The band gaps of 13 crystals that contain bromine are tabulated below. I obtained them from calculations with G0W0@PBEsol, carried out in VASP 6.6.1. Before these calculations, all structures had been relaxed with PBE. The mean atomic mass in the table is not a calculated result. It follows directly from the chemical formula.

| crystal | band gap (eV) | mean atomic mass (u) |
|---|---|---|
| Na2BrCl (P4/mmm) | 7.100 | 40 |
| Na3LiBr4 (P-43m) | 6.933 | 49 |
| NaBr (CsCl type) | 5.187 | 51 |
| NaBr (rock salt) | 6.540 | 51 |
| Cs2Li2BrCl3 (P-4m2) | 6.881 | 58 |
| CsLiBrCl (P4/nmm) | 6.377 | 64 |
| CuBr (zinc blende) | 1.187 | 72 |
| K2PtBr6 (Fm-3m) | 3.051 | 84 |
| Cs2Sn2IBrCl4 (P4/mmm) | 1.275 | 85 |
| RbSnBr3 (cubic perovskite) | 1.206 | 89 |
| CsSnBr3 (cubic perovskite) | 1.263 | 98 |
| CsPbBr3 (cubic perovskite) | 2.762 | 116 |
| Cs2IBr (P4/mmm) | 5.680 | 118 |

No crystal in the table exceeds Na2BrCl in band gap (7.100 eV), and none falls below CuBr (1.187 eV). In general, a higher mean atomic mass goes with a smaller band gap in this set, with some exceptions. I find that Cs2IBr and CuBr break the tendency. Cs2IBr has the higher mean atomic mass (118 u to 72 u), while its band gap, 5.680 eV, is larger than that of CuBr, 1.187 eV.